### Calculated band gaps of crystals that contain strontium

This table gives the band gaps of 10 crystals that contain strontium, as obtained from PBEsol calculations carried out in FLEUR. Before these calculations, the structures were relaxed with a different method, r2SCAN. No calculation is needed for the mean atomic mass, which follows from the formula.

```
crystal           structure  band gap (eV)  mean atomic mass (u)
SrHg              CsCl type            0.0                144.11
SrCu2Ge2             I4/mmm            0.0                 71.99
SrNi2Ge2             I4/mmm            0.0                 70.05
SrFe2As2             I4/mmm            0.0                 69.83
Sr2PbO4                Pbam            1.5                 63.78
Sr2HfTiO6            P4/mmm            1.9                 49.76
Sr4CaO5                I4/m            3.3                 47.06
SrNbO3     cubic perovskite            0.0                 45.70
SrZrO3               P4/mbm            3.2                 45.37
Sr2ZrTiO6            P4/mmm            1.8                 41.03
```

In most cases, a larger band gap goes together with a lower mean atomic mass. Sr2PbO4 is an exception to this trend: its band gap is larger than that of SrNbO3 (1.5 eV against 0.0 eV), yet its mean atomic mass is higher (63.78 u against 45.70 u). The tendency is broken again by Sr4CaO5 and Sr2ZrTiO6. For Sr4CaO5 we find a larger band gap than for Sr2ZrTiO6, namely 3.3 eV against 1.8 eV, and yet a mean atomic mass of 47.06 u, which is higher than the 41.03 u found for Sr2ZrTiO6. The mean band gap is 1.9 eV for the 6 crystals that contain oxygen and 0.0 eV for all other entries.